For 10 crystals that contain cobalt I calculated the volume per atom and net spin moment per atom with PBEsol, using VASP, and collected the results below. The mean atomic mass column isn't a calculated result. It follows directly from the formula.

| crystal | structure | volume per atom (Å³) | mean atomic mass (u) | net moment per atom (μB) |
|---|---|---|---|---|
| CoIr | P3m1 | 12.5 | 126 | 0.8 |
| TiAl8CoNi4 | P2/m | 13.5 | 40 | 0.1 |
| Al2CoAg | P3m1 | 14.4 | 55 | 0.3 |
| ZnCoO3 | R-3 | 9.3 | 34 | 0.2 |
| CoNi2Mo2 | I4mm | 12.4 | 74 | 0.3 |
| AlCo3Pb2 | I4/mmm | 15.0 | 103 | 0.3 |
| Fe2CoPt | P4mm | 12.2 | 91 | 1.9 |
| CoSO4 | Cmcm | 10.9 | 26 | 0.5 |
| InCoAgAu | I-4m2 | 16.0 | 120 | 0.0 |
| Co3RuSi4 | R3 | 11.2 | 49 | 0.1 |

On the whole, mean atomic mass goes up with volume per atom: where the volume per atom is larger, the mean atomic mass tends to be higher too. Compare TiAl8CoNi4 and Fe2CoPt: TiAl8CoNi4 has a volume per atom of 13.5 Å³ and Fe2CoPt one of 12.2 Å³, so TiAl8CoNi4 has the larger volume per atom. Its mean atomic mass is lower, though: 40 u for TiAl8CoNi4, 91 u for Fe2CoPt. Mean volume per atom: 14.3 Å³ for the 3 crystals that contain aluminium, 12.1 Å³ for all others.